### Table of net spin moment per atom and mean nearest-neighbour distance for crystals of two elements

Calculations with LAK in VASP were carried out for 12 crystals of two elements, and the resulting net spin moment per atom and mean nearest-neighbour distance are collected below.

| crystal | net moment per atom (μB) | mean nearest-neighbour distance (Å) |
|---|---|---|
| MgMn (CsCl type) | 0.0 | 2.870 |
| FePt3 (Cu3Au type) | 1.3 | 2.789 |
| VAu (P4/nmm) | 0.5 | 2.696 |
| EuO (rock salt) | 3.5 | 2.559 |
| FeCo3 (Cu3Au type) | 2.1 | 2.554 |
| FeNi3 (Cu3Au type) | 1.4 | 2.532 |
| GdN (rock salt) | 3.5 | 2.512 |
| Gd2O3 (P6/mmm) | 2.8 | 2.351 |
| FeO (rock salt) | 2.0 | 2.153 |
| NiO (rock salt) | 1.0 | 2.120 |
| CrN (I4/mmm) | 0.0 | 2.097 |
| MoO2 (rutile) | 0.7 | 2.018 |

For the crystals listed, the mean nearest-neighbour distance shows no clear dependence on the net spin moment per atom.